## Calculated lattice parameter a and density for crystals of space group P6_3mc

For 11 crystals of space group P6_3mc we calculated the lattice parameter a and density with rVV10, using Quantum ESPRESSO, and the results are collected in the following table.

```
crystal,a (Å),density (g/cm³)
WS2,3.2550,7.418
MoTe2,3.6206,7.200
HgS,4.2585,7.070
PbI2,4.5983,5.987
PbBr2,4.4534,5.742
PbCl2,4.7935,5.341
MoS2,3.2427,4.844
SnS2,3.7392,4.291
ZnS,3.8579,3.977
SiC,3.1102,3.124
MgS,4.0265,2.037
```

Sorting by density leaves the lattice parameter a without a clear pattern. Replacing one element by heavier members of its group, PbCl2 5.341 g/cm³, PbBr2 5.742 g/cm³, PbI2 5.987 g/cm³, raises the density each time. Of the crystals in the table, WS2 has the highest density, at 7.418 g/cm³, and MgS has the lowest density, at 2.037 g/cm³.